This table holds 10 point defects in crystals that contain titanium. Each row gives the defect formation energy and maximum shift of a host atom, calculated with MACE-MPA-0 in MACE 0.3.16.

| crystal | crystal structure | defect | defect formation energy (eV) | max. shift of a host atom (Å) |
|---|---|---|---|---|
| CdTiO3 | Imma | Cd vacancy, cell of 39 atoms | 3.55 | 0.14 |
| Mg2TiSiO6 | R3 | Ti vacancy, cell of 39 atoms | 14.35 | 0.40 |
| Hf2Ti2CN3 | Pmm2 | Ti vacancy (next to 2 C and 4 N), cell of 31 atoms | 4.13 | 0.10 |
| TiNbCN | R3m | C interstitial, cell of 29 atoms | 4.52 | 0.42 |
| Ti2TaNbC4 | R3m | Ta-on-Nb antisite, cell of 32 atoms | -0.27 | 0.02 |
| TiSi3C4 | Pmm2 | Ti vacancy, cell of 31 atoms | 5.12 | 0.87 |
| Ti4C3N | Pm-3m | O interstitial, cell of 33 atoms | 1.36 | 0.21 |
| ZrTiTe2Se2 | – | Se-on-Te antisite (next to 1 Ti and 2 Zr), sheet, cell of 36 atoms | -0.53 | 0.06 |
| BaTiO3 | cubic perovskite | O vacancy, cell of 34 atoms | 4.40 | 0.22 |
| ZrHf2TiO8 | Pm | Ti-on-Hf antisite (site 2 of 2), cell of 24 atoms | 1.67 | 0.16 |

The Ta-on-Nb antisite in Ti2TaNbC4 shows the smallest maximum shift of a host atom, 0.02 Å. The Ti vacancy in TiSi3C4 shows the largest, 0.87 Å. Crystals with a larger maximum shift of a host atom mostly have a higher defect formation energy as well. An exception is the O interstitial in Ti4C3N against the Ti vacancy in Hf2Ti2CN3. Its maximum shift of a host atom is larger (0.21 Å against 0.10 Å), yet its defect formation energy is lower (1.36 eV against 4.13 eV). All defects here are neutral, and we take their energies for atoms exchanged with the pure elements.